Computed density and volume per atom across crystals that contain gold

We report the density and volume per atom of 17 crystals that contain gold, calculated at the PBEsol level with VASP. Unlike the other columns, the mean atomic mass comes from the formula alone.

```
crystal      structure  mean atomic mass (u)  density (g/cm³)  volume per atom (Å³)
EuAu5           P6/mmm                 189.5             15.5                20.285
BaAuSb        P6_3/mmc                 152.0              8.4                29.985
In3Au2Sb           R3m                 143.4              9.9                23.929
Au4Pd5Sn3         P3m1                 139.7             13.8                16.857
BaAu2AsP          I4mm                 127.4              9.7                21.745
InAg3Au             Cm                 127.1             11.8                17.886
AuCl          wurtzite                 116.2              8.9                21.571
In7Cu2Ag2Au         P2                 112.0              9.3                19.975
RbAuBr4         P2_1/c                 100.3              5.0                33.170
MgAuAs          P6_3mc                  98.7              8.6                19.144
SrMnAuAs2        I-4m2                  97.9              7.8                20.929
Zn2AuPdGe2         R3m                  96.6              9.0                17.793
CsAuO2        P6_3/mmc                  90.5              9.1                16.548
AlAuS2           I-42d                  72.0              5.9                20.404
Ga2CuAuO4        P-6m2                  58.0              8.4                11.464
K6CuAuO2         P-6m2                  52.7              2.9                30.208
Na3AuO3       P4_2/mnm                  44.8              5.2                14.283
```

Where the density is higher, the mean atomic mass is usually higher too. This does not hold for In7Cu2Ag2Au and BaAuSb: In7Cu2Ag2Au has the higher density (9.3 g/cm³ against 8.4 g/cm³), but its mean atomic mass is lower (112.0 u against 152.0 u). More room per atom explains why BaAuSb is less dense than In7Cu2Ag2Au although its atoms are heavier. Its volume per atom is 29.985 Å³, compared with 19.975 Å³, and density is mean atomic mass over volume per atom. A further exception is Ga2CuAuO4: its density of 8.4 g/cm³ is higher than the 5.0 g/cm³ of RbAuBr4, yet its mean atomic mass of 58.0 u is lower than that of RbAuBr4 (100.3 u). Although its atoms are heavier, RbAuBr4 is the less dense of the two. The reason is its larger volume per atom, 33.170 Å³ against 11.464 Å³ for Ga2CuAuO4, since density equals mean atomic mass over volume per atom. A mean density of 6.4 g/cm³ is found for the 4 crystals that contain oxygen. The remaining crystals average 9.5 g/cm³. We find the lowest density for K6CuAuO2, 2.9 g/cm³, and the highest for EuAu5, 15.5 g/cm³.